Calculated density, elastic constant C44, lattice parameter a and longitudinal speed of sound of crystals with the half-Heusler structure

Calculated density, elastic constant C44, lattice parameter a and longitudinal speed of sound are given for 7 crystals with the half-Heusler structure, using SevenNet-l3i5 as implemented in SevenNet 0.13.0.

```
crystal,density (g/cm³),C44 (GPa),a (Å),longitudinal speed of sound (km/s)
ZnAlAu,8.486,10,6.10,3.372
ThPdSn,9.637,21,6.80,3.604
ThNiSn,9.587,22,6.57,4.173
VRuSi,6.504,46,5.69,6.409
ThPtSn,11.417,21,6.82,3.400
MnPtSb,10.198,30,6.23,3.655
VNiAs,6.821,17,5.64,4.641
```

The data show a tendency for lattice parameter a to be larger where density is higher. This does not hold for MnPtSb and ThPdSn: MnPtSb has the higher density (10.198 g/cm³ against 9.637 g/cm³), but its lattice parameter a is smaller (6.23 Å against 6.80 Å).